# Table of defect formation energy, maximum shift of a host atom and outward shift of the neighbours: germanium vacancies

This table holds calculated defect formation energy, maximum shift of a host atom and outward shift of the neighbours for 16 germanium vacancies. The calculations were done in the unnamed code at the PBEsol level.

| crystal | crystal structure | defect | defect formation energy (eV) | max. shift of a host atom (Å) | mean outward shift of neighbours (Å) |
|---|---|---|---|---|---|
| SiGe | Cm | Ge vacancy (site 2 of 3), cell of 31 atoms | 2.83 | 0.36 | -0.215 |
| Ti5Ge3O | P6_3/mcm | Ge vacancy, cell of 35 atoms | 3.49 | 0.12 | -0.032 |
| Ti6SiGe2 | P-62m | Ge vacancy, cell of 53 atoms | 3.82 | 0.29 | -0.052 |
| ZnNi2Ge | Heusler | Ge vacancy, cell of 31 atoms | 1.70 | 0.10 | 0.055 |
| Si2GeN4 | Pm | Ge vacancy (site 1 of 2), cell of 41 atoms | 9.39 | 0.13 | 0.014 |
| Si3GeSn | R3m | Ge vacancy (site 1 of 2), cell of 29 atoms | 3.35 | 1.46 | -0.535 |
| PdPt3Si2Ge2 | Pm | Ge vacancy (next to 1 Pd, 5 Pt and 2 Si), cell of 31 atoms | 1.11 | 0.12 | -0.034 |
| Ge11Sn5 | Pmm2 | Ge vacancy (site 4 of 7), cell of 31 atoms | 1.47 | 0.72 | -0.478 |
| Ge11Pb | P3m1 | Ge vacancy (site 5 of 11), cell of 47 atoms | 2.11 | 0.54 | -0.284 |
| Ge | P6_3/mmc | Ge vacancy, cell of 47 atoms | 2.18 | 0.49 | -0.430 |
| Ca2Ge | antifluorite | Ge vacancy, cell of 47 atoms | 2.68 | 0.12 | 0.119 |
| Co3NiSi3Ge | R3 | Ge vacancy, cell of 31 atoms | 1.02 | 0.14 | -0.042 |
| Si4GeSn | P-1 | Ge vacancy, cell of 35 atoms | 2.69 | 0.56 | -0.310 |
| Sr3GeO5 | P-43m | Ge vacancy, cell of 35 atoms | 10.25 | 0.40 | 0.395 |
| CoNi3Si3Ge | Pm | Ge vacancy, cell of 31 atoms | 2.41 | 0.13 | -0.043 |
| RhGe | Pnma | Ge vacancy, cell of 31 atoms | 3.23 | 0.11 | -0.006 |

On the whole, a larger outward shift of the neighbours goes together with a smaller maximum shift of a host atom in this table. Compare the Ge vacancy in Sr3GeO5 with the Ge vacancy in PdPt3Si2Ge2. The outward shift of the neighbours of the Ge vacancy in Sr3GeO5 is larger (0.395 Å against -0.034 Å), while its maximum shift of a host atom is larger (0.40 Å against 0.12 Å), contrary to the tendency. Of the crystals in the table, the Ge vacancy in Sr3GeO5 has the largest outward shift of the neighbours (0.395 Å) and the Ge vacancy in Si3GeSn the smallest (-0.535 Å). If we separate the 3 crystals that contain tin from the rest, their mean outward shift of the neighbours is -0.441 Å, against -0.043 Å for the rest. Defect energies are given for neutral defects, where atoms are taken from or given to the pure elements.